Maximum atomic spin moment, degree of spin polarisation near the Fermi level and density of states near the Fermi level in crystals of space group R-3m

For 8 crystals of space group R-3m, we calculated the maximum atomic spin moment, degree of spin polarisation near the Fermi level and density of states near the Fermi level with r2SCAN, using the unnamed plane-wave code. The results are collected in the table that follows. These calculations start from structures that had already been relaxed, using PBE rather than the method applied here.

```
crystal    max. spin moment of an atom (μB)  degree of spin polarisation (%)  DOS within 0.2 eV of the Fermi level (states/eV per atom)
Al2CoB6                               1.903                            34.32                                                        0.2
GdYAs2                                7.022                            37.13                                                        0.1
FeCu4                                 2.941                            37.86                                                        0.5
Co3Cu3Sn2                             1.822                            41.55                                                        0.5
Co2Cu3                                1.958                            49.93                                                        0.6
Co2Au3                                2.119                            61.86                                                        0.7
Co3Ir                                 2.070                            66.86                                                        0.9
Fe4Pd3                                3.104                            67.40                                                        0.8
```

The density of states near the Fermi level and the degree of spin polarisation near the Fermi level are broadly linked, in that crystals with a higher density of states near the Fermi level mostly show a higher degree of spin polarisation near the Fermi level. The tendency does not hold everywhere. Compared with GdYAs2, Al2CoB6 has a higher density of states near the Fermi level (0.2 states/eV per atom against 0.1 states/eV per atom) but a lower degree of spin polarisation near the Fermi level (34.32 % against 37.13 %). The highest density of states near the Fermi level belongs to Co3Ir (0.9 states/eV per atom), while GdYAs2 has the lowest (0.1 states/eV per atom).